# Point defects in crystals that contain selenium, calculated density of states near the Fermi level and change in volume per atom

For 11 point defects in crystals that contain selenium, the density of states near the Fermi level and change in volume per atom given below were calculated with PBE, using the unnamed code.

```json
[
  {"crystal": "ScGa2InSe6", "crystal structure": "P-3m1", "defect": "As-doped, cell of 30 atoms", "DOS within 0.4 eV of the Fermi level (states/eV per atom)": 0.289, "change in volume (%)": 0.2},
  {"crystal": "Cu2Se", "crystal structure": "Cmcm", "defect": "25% As", "DOS within 0.4 eV of the Fermi level (states/eV per atom)": 0.190, "change in volume (%)": -1.1},
  {"crystal": "MnNiTeSe", "crystal structure": "P3m1", "defect": "11.1% P", "DOS within 0.4 eV of the Fermi level (states/eV per atom)": 0.585, "change in volume (%)": -2.4},
  {"crystal": "Cd2SnSe3", "crystal structure": "P-3m1", "defect": "Ga-doped, cell of 24 atoms", "DOS within 0.4 eV of the Fermi level (states/eV per atom)": 0.159, "change in volume (%)": -2.1},
  {"crystal": "ScSe", "crystal structure": "I4/mmm", "defect": "Br-doped, −1.6% biaxial strain in the (001) plane, cell of 32 atoms", "DOS within 0.4 eV of the Fermi level (states/eV per atom)": 0.624, "change in volume (%)": 0.5},
  {"crystal": "Sn4Te2SeS5", "crystal structure": "Cm", "defect": "16.7% I", "DOS within 0.4 eV of the Fermi level (states/eV per atom)": 0.177, "change in volume (%)": 0.7},
  {"crystal": "NaSc2AgTe2Se2", "crystal structure": "P4/mmm", "defect": "Zn-doped, cell of 32 atoms", "DOS within 0.4 eV of the Fermi level (states/eV per atom)": 0.275, "change in volume (%)": -0.4},
  {"crystal": "GaInSe3", "crystal structure": "R3c", "defect": "12.5% Ge", "DOS within 0.4 eV of the Fermi level (states/eV per atom)": 0.097, "change in volume (%)": 0.5},
  {"crystal": "La4Se3S", "crystal structure": "Pm-3m", "defect": "Cl-doped, cell of 32 atoms", "DOS within 0.4 eV of the Fermi level (states/eV per atom)": 0.635, "change in volume (%)": 0.4},
  {"crystal": "Cu3Se2S", "crystal structure": "Cmcm", "defect": "P-doped, cell of 36 atoms", "DOS within 0.4 eV of the Fermi level (states/eV per atom)": 0.376, "change in volume (%)": -0.7},
  {"crystal": "Ga4FeAgSe8", "crystal structure": "C2", "defect": "As-doped, cell of 28 atoms", "DOS within 0.4 eV of the Fermi level (states/eV per atom)": 0.341, "change in volume (%)": -0.7}
]
```

In this table the change in volume per atom and the density of states near the Fermi level show no clear relation. The density of states near the Fermi level ranges from 0.097 states/eV per atom for GaInSe3 with 12.5% Ge to 0.635 states/eV per atom for Cl-doped La4Se3S.